## Table of outward shift of the neighbours, maximum shift of a host atom and defect formation energy for point defects in crystals that contain indium

The table lists the outward shift of the neighbours, maximum shift of a host atom and defect formation energy of 9 point defects in crystals that contain indium, calculated with MACE-MPA-0 in MACE.

```
crystal	crystal structure	defect	mean outward shift of neighbours (Å)	max. shift of a host atom (Å)	defect formation energy (eV)
AlGa2InO6	R3	Al-on-Ga antisite (site 2 of 2), cell of 40 atoms	-0.058	0.07	-2.8
AlGa2InP4	Amm2	Al-on-In antisite, cell of 32 atoms	-0.139	0.14	-1.0
Ga2InSb3	P3m1	Ga-on-In antisite, cell of 24 atoms	-0.124	0.15	-0.1
In2SbAs	R-3m	As-on-Sb antisite, cell of 28 atoms	-0.159	0.16	0.0
InAg3	Cu3Au type	In-on-Ag antisite, cell of 32 atoms	0.038	0.09	0.4
InNi6As	P4/mmm	In-on-As antisite, cell of 32 atoms	0.070	0.09	0.7
AlInSbP	P3m1	P-on-Al antisite, cell of 36 atoms	-0.062	0.10	1.6
ScInN2	P3m1	In vacancy, −2% biaxial strain in the (0001) plane, cell of 35 atoms	0.157	0.19	3.3
Sc2Al3InN6	Amm2	Sc vacancy (site 1 of 2), cell of 23 atoms	0.104	0.41	7.3
```

The In vacancy in ScInN2 has the largest outward shift of the neighbours in the table (0.157 Å). The smallest outward shift of the neighbours is found for the As-on-Sb antisite in In2SbAs (-0.159 Å). In most of the table, where the outward shift of the neighbours is larger, the defect formation energy is higher as well. The Al-on-Ga antisite in AlGa2InO6 and the As-on-Sb antisite in In2SbAs run against this tendency. Although the outward shift of the neighbours of the Al-on-Ga antisite in AlGa2InO6 is larger, -0.058 Å as against -0.159 Å, its defect formation energy (-2.8 eV) is lower than that of the As-on-Sb antisite in In2SbAs (0.0 eV). Likewise, the In-on-Ag antisite in InAg3 has a larger outward shift of the neighbours than the P-on-Al antisite in AlInSbP (0.038 Å versus -0.062 Å), while the defect formation energy of the In-on-Ag antisite in InAg3 is lower (0.4 eV versus 1.6 eV). Defect energies are for neutral defects, with atoms exchanged with the pure elements.